Calculated minimum direct gaps for crystals of three elements

The table below lists the minimum direct gaps of 10 crystals of three elements, calculated with G0W0@PBE in ABINIT 10.8.3. The crystal structures had been relaxed with PBE before these calculations were carried out. Note the mean atomic mass column: it comes straight from the formula rather than from the calculations.

```
crystal                     mean atomic mass (u)  minimum direct gap (eV)
RbSnBr3 (cubic perovskite)                    89                      1.2
MgZnTe2 (P-4m2)                               86                      2.3
MgZnSe2 (P-4m2)                               62                      2.7
CsAg3O2 (P-3m1)                               81                      2.8
TaBrO2 (P4/mmm)                               73                      3.1
TaAlO4 (Cmmm)                                 45                      3.5
Li2HfN2 (P-3m1)                               44                      3.7
MgZnS2 (P-4m2)                                38                      3.8
CaTiO3 (P4mm)                                 27                      4.9
AlAsO3 (R3m)                                  30                      6.4
```

As the mean atomic mass becomes higher, the minimum direct gap mostly becomes smaller, with some exceptions. CsAg3O2 and MgZnSe2 go against this tendency. The mean atomic mass is higher for CsAg3O2 (81 u) than for MgZnSe2 (62 u), whereas the minimum direct gap of CsAg3O2, 2.8 eV, is larger than that of MgZnSe2, 2.7 eV. Of the crystals in the table, 5 contain oxygen. Their mean minimum direct gap is 4.1 eV, whereas that of the rest is 2.7 eV. The minimum direct gap decreases steadily along the series MgZnS2 3.8 eV, MgZnSe2 2.7 eV, MgZnTe2 2.3 eV, in which a single element is replaced by the next one down its group.